The maximum shift of a host atom, defect formation energy and maximum gap near the Fermi level tabulated here were calculated for 11 hydrogen interstitials. The calculations used PBEsol and were run in VASP.

| crystal | crystal structure | defect | max. shift of a host atom (Å) | defect formation energy (eV) | max. gap near the Fermi level (eV) |
|---|---|---|---|---|---|
| Ca2ZnN2 | I4/mmm | H interstitial, cell of 26 atoms | 0.211 | 0.1 | 0.66 |
| Cs2LiSbCl6 | P4/mmm | H interstitial, cell of 31 atoms | 0.415 | 0.7 | 1.29 |
| InGaZnO4 | R3m | H interstitial, cell of 29 atoms | 0.424 | 0.9 | 1.12 |
| MgZnSn2O6 | R3 | H interstitial, cell of 41 atoms | 0.248 | 1.1 | 1.81 |
| InBiO3 | R32 | H interstitial, cell of 31 atoms | 0.795 | 1.1 | 1.55 |
| MgSc2S4 | spinel | H interstitial, cell of 29 atoms | 0.228 | 1.3 | 1.53 |
| AlInP2 | R3m | H interstitial, cell of 29 atoms | 0.754 | 1.7 | 1.13 |
| ZrMnF6 | Fm-3m | H interstitial, cell of 33 atoms | 0.009 | 2.3 | 2.37 |
| MgO | wurtzite | H interstitial, cell of 37 atoms | 0.781 | 2.5 | 3.26 |
| ZrHfO4 | P2_1/m | H interstitial, cell of 25 atoms | 0.502 | 2.6 | 3.82 |
| MgZnO2 | R-3m | H interstitial, cell of 29 atoms | 0.227 | 2.7 | 2.37 |

In terms of maximum gap near the Fermi level, the H interstitial in ZrHfO4 (3.82 eV) and the H interstitial in Ca2ZnN2 (0.66 eV) mark the two ends of the range. On balance, a larger maximum gap near the Fermi level goes with a higher defect formation energy in this set. One departure from the trend involves the H interstitial in MgZnSn2O6 and the H interstitial in AlInP2. The maximum gap near the Fermi level is 1.81 eV for the H interstitial in MgZnSn2O6 and 1.13 eV for the H interstitial in AlInP2, whereas the defect formation energy is 1.1 eV and 1.7 eV respectively, so the defect formation energy of the H interstitial in MgZnSn2O6 is lower despite its larger maximum gap near the Fermi level. If the table is divided according to whether the crystals contain oxygen, the 6 that do have a mean maximum gap near the Fermi level of 2.32 eV and the rest 1.40 eV.

The defects are neutral, and their energies are for atoms exchanged with the pure elements.